### Density of states near the Fermi level and maximum atomic spin moment of films with (110) faces

The following table contains calculated values of the density of states near the Fermi level and maximum atomic spin moment for 7 films with (110) faces. The calculations were carried out in the unnamed plane-wave code with r2SCAN. All calculations were performed on structures previously relaxed with PBE.

```
crystal        crystal structure                     film  DOS within 0.2 eV of the Fermi level (states/eV per atom)  max. spin moment of an atom (μB)
Al2CoCu(110)              P4/mmm                   12.2 Å                                                      0.348                             1.213
ScTaFeCo(110)               P4mm                    6.5 Å                                                      0.717                             2.110
NiMoSi(110)                    –  10 Å, Mo at the surface                                                      0.755                             1.030
SrEuO2(110)               P4/mmm                    7.7 Å                                                      0.456                             6.690
CuAuPtRu(110)               Pmm2                    9.0 Å                                                      0.762                             1.212
Ti2AlGa(110)                   –   8 Å, Ga at the surface                                                      0.645                             0.818
Co(110)                      fcc                    5.0 Å                                                      1.052                             2.060
```

The largest maximum atomic spin moment in the table is found for SrEuO2(110) (6.690 μB), the smallest for Ti2AlGa(110) (0.818 μB). No clear relation between the maximum atomic spin moment and the density of states near the Fermi level is seen in this table. A similar maximum atomic spin moment does not imply a similar density of states near the Fermi level: Al2CoCu(110) and CuAuPtRu(110), at 1.213 μB and 1.212 μB, have a density of states near the Fermi level of 0.348 states/eV per atom and 0.762 states/eV per atom respectively.